# Calculated mean nearest-neighbour distance and density of crystals that contain boron

The mean nearest-neighbour distance and density given here for 9 crystals that contain boron are calculated values (PBE, GPAW).

\begin{tabular}{lrrr}
\hline
crystal & structure & mean nearest-neighbour distance (Å) & density (g/cm³) \\
\hline
AlBP2 & P-4m2 & 2.13 & 2.58 \\
MgB2C2 & P-3m1 & 1.79 & 3.11 \\
Al2GaB3As6 & Cm & 2.20 & 4.55 \\
Ag3BS3 & R-3c & 2.17 & 4.88 \\
MoB2 & P6\_3/mmc & 1.94 & 7.09 \\
ZrWB4 & P-6m2 & 1.98 & 8.72 \\
CoMoB & Pnma & 2.18 & 8.95 \\
TaMoB4 & P-6m2 & 1.95 & 9.32 \\
FeCoW4B4 & C2/m & 2.10 & 14.32 \\
\hline
\end{tabular}

The largest mean nearest-neighbour distance in the table is found for Al2GaB3As6, with 2.20 Å. The smallest mean nearest-neighbour distance is that of MgB2C2, with 1.79 Å. In this set of crystals, the mean nearest-neighbour distance does not follow the density in any clear way.